This table contains 12 elemental crystals together with their Young's modulus, longitudinal speed of sound and mean nearest-neighbour distance. None of the values were taken from elsewhere, since I calculated all of them with LDA in CP2K.

| crystal | structure | Young's modulus (GPa) | longitudinal speed of sound (km/s) | mean nearest-neighbour distance (Å) |
|---|---|---|---|---|
| Mn | fcc | 385.01 | 7.740 | 2.42 |
| Si | Ia-3 | 163.70 | 8.341 | 2.32 |
| Si | P6_3/mmc | 158.43 | 8.763 | 2.33 |
| Ge | P6_3/mmc | 129.66 | 5.119 | 2.42 |
| As | Pm-3m | 112.65 | 4.841 | 2.67 |
| Ag | P6_3/mmc | 103.43 | 4.095 | 2.85 |
| Ge | Pm-3m | 75.83 | 4.260 | 2.64 |
| Sn | P6_3/mmc | 69.51 | 3.725 | 2.77 |
| Sn | diamond | 69.32 | 3.719 | 2.78 |
| Te | P3_221 | 62.23 | 3.334 | 2.93 |
| Te | P3_121 | 62.07 | 3.311 | 2.93 |
| Te | Cmmm | 26.07 | 3.245 | 3.15 |

At the top of the range for longitudinal speed of sound is Si (P6_3/mmc) with 8.763 km/s, and at the bottom is Te (Cmmm) with 3.245 km/s. In general I found that a higher Young's modulus goes together with a higher longitudinal speed of sound, but not in every case. An example that breaks the pattern is Mn compared with Si (P6_3/mmc). Its Young's modulus (385.01 GPa) is higher than that of Si (P6_3/mmc) (158.43 GPa), and still its longitudinal speed of sound (7.740 km/s) is lower than the 8.763 km/s of Si (P6_3/mmc). If I only take the 3 crystals that contain tellurium, the mean longitudinal speed of sound is 3.297 km/s. The other crystals give a mean of 5.623 km/s.